For 11 crystals with the cubic perovskite structure that contain oxygen, the band gaps were calculated with TASK, using GPAW 26.7.0, and are collected in the table below. The structures used here come from an earlier relaxation with PBEsol. Note on the mass column: these values follow from the formulas and are not calculated results.

```
crystal	band gap (eV)	mean atomic mass (u)
CaTiO3	2.8	27
GeSiO3	3.3	30
TiGeO3	2.9	34
SrTiO3	2.7	37
BaTiO3	2.6	47
GeSnO3	2.6	48
KTaO3	3.2	54
BaSnO3	2.3	61
SrHfO3	5.2	63
GaBiO3	2.4	65
HfPbO3	3.9	87
```

No clear connection between the band gap and the mean atomic mass can be read from this table. The band gap ranges from 2.3 eV for BaSnO3 to 5.2 eV for SrHfO3.